The table below gives density, lattice parameter a, formation energy and density of states near the Fermi level for 6 crystals of space group Pm-3m that contain oxygen, calculated with MS0 using VASP.

| crystal | density (g/cm³) | a (Å) | formation energy (eV/atom) | DOS within 0.2 eV of the Fermi level (states/eV per atom) |
|---|---|---|---|---|
| Ba3MgO | 4.286 | 5.60 | -1.089 | 0.885 |
| Sr3MgO | 3.316 | 5.33 | -1.102 | 0.612 |
| Ca3MgO | 2.144 | 4.99 | -1.193 | 0.418 |
| MgSc3O | 3.194 | 4.50 | -1.280 | 0.533 |
| Sc3CuO | 4.348 | 4.34 | -1.339 | 0.954 |
| Sc3ZnO | 4.303 | 4.37 | -1.461 | 0.432 |

The density of states near the Fermi level ranges from 0.418 states/eV per atom for Ca3MgO to 0.954 states/eV per atom for Sc3CuO. As a rule, the density is higher where the density of states near the Fermi level is higher. This is a tendency, not a strict law. Sr3MgO and Sc3ZnO go against this tendency. Sr3MgO has the higher density of states near the Fermi level of the two (0.612 states/eV per atom against 0.432 states/eV per atom), yet its density (3.316 g/cm³) is lower than that of Sc3ZnO (4.303 g/cm³). Down one group of the periodic table, with everything else unchanged, the density of states near the Fermi level rises step by step: Ca3MgO 0.418 states/eV per atom, Sr3MgO 0.612 states/eV per atom, Ba3MgO 0.885 states/eV per atom.